For 19 crystals of space group Pmc2_1, we calculated lattice parameter a, transverse speed of sound and Young's modulus with PET-MAD-S 1.6 as implemented in UPET, and the results are collected below. These calculations say nothing about whether every crystal here can actually be made. Some are known only on paper.

| crystal | a (Å) | transverse speed of sound (km/s) | Young's modulus (GPa) |
|---|---|---|---|
| ZrPdSi2 | 3.089 | 2.8 | 137.87 |
| HfVB2 | 3.099 | 4.4 | 415.95 |
| HfPtSi2 | 3.201 | 2.3 | 156.21 |
| ZrHfB2 | 3.202 | 3.8 | 312.96 |
| Pd2SiGe | 3.483 | 2.6 | 149.33 |
| PdPtSi2 | 3.484 | 2.6 | 179.27 |
| Ga2PN | 3.496 | 3.7 | 174.01 |
| SrCaH4 | 3.732 | 3.4 | 77.03 |
| In2PN | 3.833 | 2.6 | 103.88 |
| CdZnS2 | 3.957 | 2.2 | 60.23 |
| SrTaNO2 | 3.971 | 3.3 | 215.51 |
| Th2SiGe | 4.129 | 2.2 | 119.10 |
| ZnCdSe2 | 4.143 | 2.0 | 55.81 |
| Al4RuOs | 4.163 | 3.6 | 256.00 |
| Bi2SeSI2 | 4.227 | 1.0 | 16.15 |
| ZnCdTe2 | 4.441 | 1.7 | 42.37 |
| SrLi2CdSb2 | 4.663 | 1.9 | 44.31 |
| Cs2Pb2I3Br3 | 4.715 | 1.0 | 14.63 |
| Na2SrCdSb2 | 4.771 | 1.8 | 39.89 |

The transverse speed of sound and the Young's modulus move in the same direction for most of these crystals, with a higher transverse speed of sound generally meaning a higher Young's modulus. Look at SrCaH4 and HfPtSi2 to see that the rule is not strict: SrCaH4 has a higher transverse speed of sound (3.4 km/s against 2.3 km/s), but a lower Young's modulus (77.03 GPa against 156.21 GPa).